# Minimum direct gap and mean nearest-neighbour distance: results for films with (010) faces

For 17 films with (010) faces, we calculated minimum direct gap and mean nearest-neighbour distance with PBE in the unnamed code. The results are in the table.

```
crystal              crystal structure                     film  minimum direct gap (eV)  mean nearest-neighbour distance (Å)
AlBN2(010)                      Pmc2_1                    5.0 Å                     2.72                                 1.58
HfSnO4(010)                       Cmmm                    6.9 Å                     2.61                                 2.01
Mg3Zn2O5(010)                     Immm                    4.3 Å                     2.27                                 2.12
ZrO2(010)                       P2_1/c                    5.2 Å                     2.15                                 1.98
AlGa2AsP2(010)                       –  12 Å, As at the surface                     1.67                                 2.37
Sc2InN3(010)                      Immm                    4.6 Å                     1.63                                 2.20
YScInN3(010)                      Imm2                    4.7 Å                     1.53                                 2.26
LaInCu2O4(010)                    C2/m                    9.1 Å                     1.25                                 1.93
Al3InSb2P2(010)                     Cm                   10.6 Å                     1.02                                 2.47
Cd2HgTe2Se(010)                   Imm2                    9.2 Å                     0.95                                 2.73
Al5Ga5In5As9P6(010)                  –   10 Å, P at the surface                     0.95                                 2.46
AlGaInAs3(010)                       –  10 Å, As at the surface                     0.94                                 2.51
Ge2SnTe2S(010)                      Cm                    6.3 Å                     0.82                                 2.63
AlGaIn2P4(010)                      Cm                    6.1 Å                     0.76                                 2.42
Ca4LiGaAs4(010)                     Cm                    8.5 Å                     0.47                                 2.64
Ba3P4(010)                        Fdd2                   18.3 Å                     0.45                                 2.66
Al6As5P(010)                        Cm                    6.0 Å                     0.44                                 2.43
```

The largest minimum direct gap is found for AlBN2(010) (2.72 eV), the smallest minimum direct gap for Al6As5P(010) (0.44 eV). The minimum direct gap and the mean nearest-neighbour distance mostly run against each other: a larger minimum direct gap usually means a smaller mean nearest-neighbour distance. Not all crystals follow this. Cd2HgTe2Se(010) has a larger minimum direct gap than Al6As5P(010), 0.95 eV against 0.44 eV. Its mean nearest-neighbour distance, 2.73 Å, is still larger than the 2.43 Å of Al6As5P(010). The 4 crystals that contain oxygen have a mean minimum direct gap of 2.07 eV. For the others, the mean is 1.10 eV.